## Distance to the site's neighbours, substitution energy and change in volume per atom of antimony-doped crystals that contain sulfur

The table lists the distance to the site's neighbours, substitution energy and change in volume per atom of 15 antimony-doped crystals that contain sulfur, calculated with PET-OMat-S in UPET.

```
crystal	crystal structure	defect	mean distance to neighbours (Å)	substitution energy (eV)	change in volume (%)
PbS	rock salt	Sb-doped, cell of 32 atoms	3.08	1.99	1.53
BeS	zinc blende	Sb-doped, cell of 54 atoms	2.32	4.67	1.95
ZnS	P6_3mc	Sb-doped, cell of 48 atoms	2.55	3.07	1.82
Zn2Cd2SiGeS8	C2/m	Sb-doped, cell of 56 atoms	2.69	0.18	1.29
B2TeS2	I4_1md	Sb-doped, cell of 30 atoms	2.32	2.06	3.39
SnPbSeS	Pmm2	Sb-doped, cell of 32 atoms	3.08	1.55	1.04
Zn6TeSeS4	P3m1	Sb-doped, cell of 48 atoms	2.58	1.13	-0.35
Mg6SeS5	P3m1	Sb-doped, cell of 48 atoms	2.74	3.38	1.12
MgHg4S5	R3m	Sb-doped, cell of 30 atoms	2.66	0.65	-1.26
RbLiS	P4/nmm	Sb-doped, cell of 24 atoms	2.87	3.24	5.84
Zn3Cd2Te2S3	R3m	Sb-doped, cell of 40 atoms	2.63	1.40	-0.04
Zn3HgS4	Pm	Sb-doped, +2% biaxial strain in the (010) plane, cell of 32 atoms	2.57	2.58	1.73
LaCuSO	P4/nmm	Sb-doped, cell of 32 atoms	2.58	2.07	2.60
ZrHfS4	P2_1/m	Sb-doped, cell of 24 atoms	2.74	4.66	1.84
Zn3CdSO3	Pm	Sb-doped, +1.5% biaxial strain in the (001) plane, cell of 32 atoms	2.36	0.78	1.03
```

On the whole, the substitution energy is higher where the change in volume per atom is larger. Against this tendency, Sb-doped B2TeS2 has a larger change in volume per atom than Sb-doped Mg6SeS5 (3.39 % against 1.12 %) and still a lower substitution energy (2.06 eV against 3.38 eV). A second exception involves Sb-doped Zn2Cd2SiGeS8 and Sb-doped Zn3Cd2Te2S3. Sb-doped Zn2Cd2SiGeS8 has the larger change in volume per atom (1.29 % against -0.04 %), yet its substitution energy of 0.18 eV is lower than the 1.40 eV found for Sb-doped Zn3Cd2Te2S3. A mean substitution energy of 0.79 eV is found for the 3 crystals that contain cadmium, and one of 2.59 eV for the others. For the substitution energy, the extremes are Sb-doped BeS at 4.67 eV and Sb-doped Zn2Cd2SiGeS8 at 0.18 eV.

Each defect is neutral, and its energy is counted for atoms exchanged with the pure elements.